# Computed elastic constant C44 and longitudinal speed of sound of selected crystals that contain oxygen

For each of 14 crystals that contain oxygen, the table records the elastic constant C44 and longitudinal speed of sound as calculated with SevenNet-l3i5 in SevenNet 0.13.0.

```
crystal     structure  C44 (GPa)  longitudinal speed of sound (km/s)
W2MoO9          P-3m1      191.2                                7.86
CaLaRu2O6       Fm-3m       36.2                                5.98
La5YO9           P3m1       52.6                                4.89
Li2SnTeO6          R3       87.6                                6.43
HfZn2SnO6          R3       65.8                                5.90
LaAl2BiO6       Fm-3m      134.1                                6.67
SiO2           P3_221       50.4                                5.85
Sr4ZrO6          R-3c       46.8                                5.37
Mg4Sb2O        I4/mmm       18.2                                4.69
Ce2TiAlO6      P4/mmm       93.6                                6.88
SrCaMo2O8         I-4       25.4                                4.91
HfMnO3            R3c       75.4                                5.87
Sr2CaTa3O9     P4/mmm       27.6                                5.96
AlIn2Cu3O6      P-3m1       25.4                                5.81
```

There is a general tendency for the longitudinal speed of sound to be higher in crystals with a higher elastic constant C44. Compared with Sr2CaTa3O9, La5YO9 has the higher elastic constant C44 (52.6 GPa against 27.6 GPa) and yet the lower longitudinal speed of sound (4.89 km/s against 5.96 km/s).